## Computed density and mean nearest-neighbour distance, crystals of space group P4/nmm

Here we list 13 crystals of space group P4/nmm together with their density and mean nearest-neighbour distance. The values are results of optB88-vdW calculations that we run in CP2K.

| crystal | density (g/cm³) | mean nearest-neighbour distance (Å) |
|---|---|---|
| WO3 | 6.89 | 1.829 |
| NiO | 5.89 | 1.916 |
| PtSO | 10.21 | 2.311 |
| TaVSi | 9.16 | 2.508 |
| TiTaSi | 8.51 | 2.606 |
| HfSiS | 7.89 | 2.608 |
| ZnAu | 12.89 | 2.674 |
| SrGeCl4 | 3.26 | 2.703 |
| HfTaSi | 11.98 | 2.726 |
| ZrTaSi | 9.07 | 2.755 |
| LaGaPd2Sb | 8.23 | 2.771 |
| NaAgSe | 5.22 | 2.884 |
| BaBrF | 5.02 | 2.942 |

Of all crystals in the table, BaBrF has the largest mean nearest-neighbour distance (2.942 Å) and WO3 the smallest (1.829 Å). We find no clear link between density and mean nearest-neighbour distance in these data. Going down a group in the series TiTaSi 2.606 Å, ZrTaSi 2.755 Å, HfTaSi 2.726 Å, the mean nearest-neighbour distance changes direction along the way.